Here we collect 16 crystals of three elements. For each, the maximum zone-centre phonon frequency without LO shift, density, mean nearest-neighbour distance and minimum optical phonon frequency were calculated with MACE-MPA-0, using MACE.

```
crystal   structure  max. phonon at Γ, no LO shift (cm⁻¹)  density (g/cm³)  mean nearest-neighbour distance (Å)  min. optical phonon at Γ (cm⁻¹)
CaSeO4         Cmcm                                838.95              3.4                                 1.79                            53.63
Zr4AlN3    P6_3/mmc                                504.01              6.3                                 2.37                            46.09
VMoP2         P-6m2                                393.93              6.3                                 2.39                            80.90
WPN3           Amm2                                985.29              6.3                                 1.71                            68.50
Nb2AsP        P-6m2                                269.52              7.4                                 2.55                           151.64
Ni4SiGe3         Cm                                341.58              7.5                                 2.40                            90.05
Mg3Hg5O8         Pm                                529.82              7.9                                 2.10                            16.80
Cr6CoMo       P-6m2                                209.18              7.9                                 2.33                           −66.04
Zn4Ni3Ag       Cmmm                                213.27              8.6                                 2.55                            73.27
TaV2N3        P-6m2                                421.63              9.4                                 2.11                           100.71
TiPt7Si8         Pm                                364.31             11.2                                 2.44                            38.14
Fe2PtSn       F-43m                                182.33             11.6                                 2.70                           127.80
Fe2CoPt        Pmmm                                218.48             11.7                                 2.56                           115.45
TaCo6W        Fm-3m                                255.52             12.5                                 2.56                            73.35
TiTa5C6        Cmmm                                637.91             12.9                                 2.21                           120.06
CoCuPt         P3m1                                233.71             13.3                                 2.57                            82.44
```

The highest maximum zone-centre phonon frequency without LO shift in the table belongs to WPN3 (985.29 cm⁻¹). The lowest maximum zone-centre phonon frequency without LO shift belongs to Fe2PtSn (182.33 cm⁻¹). Crystals with a higher maximum zone-centre phonon frequency without LO shift mostly have a smaller mean nearest-neighbour distance, although this is a tendency rather than a strict rule. An exception appears with Nb2AsP and Cr6CoMo. The mean nearest-neighbour distance of Nb2AsP is larger (2.55 Å, against 2.33 Å for Cr6CoMo), even though Nb2AsP has the higher maximum zone-centre phonon frequency without LO shift (269.52 cm⁻¹, against 209.18 cm⁻¹). Averaged over the 3 crystals that contain nitrogen, the maximum zone-centre phonon frequency without LO shift is 636.98 cm⁻¹, compared with 360.65 cm⁻¹ for the remaining crystals. When reading the phonon table, keep in mind that a negative frequency is the usual way of writing an imaginary one. An imaginary frequency indicates that the structure, in this form, is not stable.